**A comparison of density and transverse speed of sound across crystals of space group Pmc2_1**

Listed below are the density and transverse speed of sound of 17 crystals of space group Pmc2_1, each of them calculated at the PET-OMat-S level with UPET.

| crystal | density (g/cm³) | transverse speed of sound (km/s) |
|---|---|---|
| ZrHfNb2N4 | 9.35 | 3.9 |
| VCo2WSi2 | 9.17 | 3.7 |
| V2SiGe | 6.04 | 3.6 |
| CoNiSiGe | 7.14 | 3.1 |
| TiVO4 | 2.68 | 3.1 |
| TaVGe4 | 8.81 | 3.0 |
| VPt2Si3 | 10.00 | 2.8 |
| NbPt2Si3 | 10.07 | 2.8 |
| TaPt2Si3 | 11.66 | 2.6 |
| HfVO4 | 4.36 | 2.3 |
| FePtB2 | 11.97 | 2.3 |
| HfWO5 | 5.90 | 2.3 |
| MgZnSe2 | 4.06 | 2.2 |
| ZrPdGe2 | 7.87 | 2.2 |
| HfPdSi2 | 8.68 | 2.1 |
| HfTiPb2N4 | 8.36 | 2.0 |
| NiPdSn2 | 9.05 | 1.9 |

Of all the crystals listed, ZrHfNb2N4 shows the highest transverse speed of sound (3.9 km/s), while the lowest transverse speed of sound belongs to NiPdSn2 (1.9 km/s). The density offers little guidance as to the transverse speed of sound here, since the two show no clear connection across the table. Although the density of TaVGe4 (8.81 g/cm³) is almost identical to that of HfPdSi2 (8.68 g/cm³), the two differ markedly in transverse speed of sound, with 3.0 km/s against 2.1 km/s. For the 3 crystals that contain palladium, the transverse speed of sound averages 2.1 km/s, whereas for the remaining crystals it averages 2.8 km/s.